### Minimum direct gap, density and onset of strong absorption computed for crystals of three elements

The minimum direct gap, density and onset of strong absorption given here for 12 crystals of three elements are results of r2SCAN calculations carried out with VASP.

<table>
<tr><th>crystal</th><th>structure</th><th>minimum direct gap (eV)</th><th>density (g/cm³)</th><th>onset of absorption above 10 per μm (eV)</th></tr>
<tr><td>SiGeO4</td><td>I-4</td><td>5.50</td><td>2.98</td><td>6.6</td></tr>
<tr><td>ZnSiN2</td><td>Pna2_1</td><td>4.19</td><td>4.90</td><td>5.3</td></tr>
<tr><td>CaWO4</td><td>I4_1/a</td><td>4.49</td><td>6.09</td><td>4.9</td></tr>
<tr><td>TaTlF8</td><td>Amm2</td><td>2.72</td><td>6.64</td><td>4.6</td></tr>
<tr><td>Al6AsN5</td><td>P31m</td><td>3.50</td><td>3.57</td><td>4.5</td></tr>
<tr><td>KNbO3</td><td>R3m</td><td>3.64</td><td>4.59</td><td>3.7</td></tr>
<tr><td>CaAg2S2</td><td>P-3m1</td><td>1.26</td><td>5.12</td><td>3.3</td></tr>
<tr><td>Ba3SnO4</td><td>Amm2</td><td>2.77</td><td>6.11</td><td>3.1</td></tr>
<tr><td>Li3BiO4</td><td>I-43m</td><td>1.72</td><td>5.97</td><td>2.4</td></tr>
<tr><td>ScCuS2</td><td>I-42d</td><td>1.52</td><td>3.43</td><td>2.1</td></tr>
<tr><td>TiSnBr6</td><td>Fm-3m</td><td>1.51</td><td>3.35</td><td>2.1</td></tr>
<tr><td>Pb3Te2Se</td><td>I4/mmm</td><td>0.74</td><td>7.98</td><td>1.5</td></tr>
</table>

The highest onset of strong absorption in the table is found for SiGeO4 (6.6 eV), the lowest for Pb3Te2Se (1.5 eV). Crystals with a larger minimum direct gap tend to have a higher onset of strong absorption as well. KNbO3 does not follow this tendency. Compared with TaTlF8, it has the larger minimum direct gap (3.64 eV against 2.72 eV), but the lower onset of strong absorption (3.7 eV against 4.6 eV).